The table lists formation energy, minimum direct gap and volume per atom for 18 crystals of space group C2/m. All values were calculated with PBE in Quantum ESPRESSO 7.5. Some of the crystals listed exist only on paper. These calculations cannot show whether all of them can be made.

```
crystal	formation energy (eV/atom)	minimum direct gap (eV)	volume per atom (Å³)
CdPb5Te6	-0.38	0.9	34.2
Sc4AlN5	-1.73	1.3	10.9
Ca4AsPI2	-1.48	1.7	30.7
Sc2Al3GaN6	-1.10	1.8	9.8
GaBiO3	-1.33	1.8	13.8
MgMoPb2O6	-1.81	1.9	13.0
Mg2GeSn2O8	-1.87	2.3	12.2
GePbBr4	-0.73	2.3	31.3
LaScCu2O4	-2.29	2.4	15.6
Ti3Bi4O12	-2.07	2.5	13.4
NaTi2BiO6	-2.41	2.9	15.8
TiO2	-3.05	3.0	12.2
Pb2SO5	-1.39	3.2	16.5
Ta2Zn2O7	-2.25	3.6	14.0
LiNbO3	-2.55	3.8	12.6
NbAlO4	-2.82	3.8	12.1
Y2O3	-3.55	4.2	14.0
HfO2	-3.50	5.2	14.8
```

The formation energy and the minimum direct gap mostly move in opposite directions. Where the formation energy is higher, the minimum direct gap is usually smaller. The tendency does not hold for every pair. For GePbBr4, the formation energy is higher than for Sc4AlN5 (-0.73 eV/atom and -1.73 eV/atom), but the minimum direct gap is larger (2.3 eV and 1.3 eV). The 13 crystals that contain oxygen have a mean minimum direct gap of 3.1 eV. The other crystals have a mean minimum direct gap of 1.6 eV.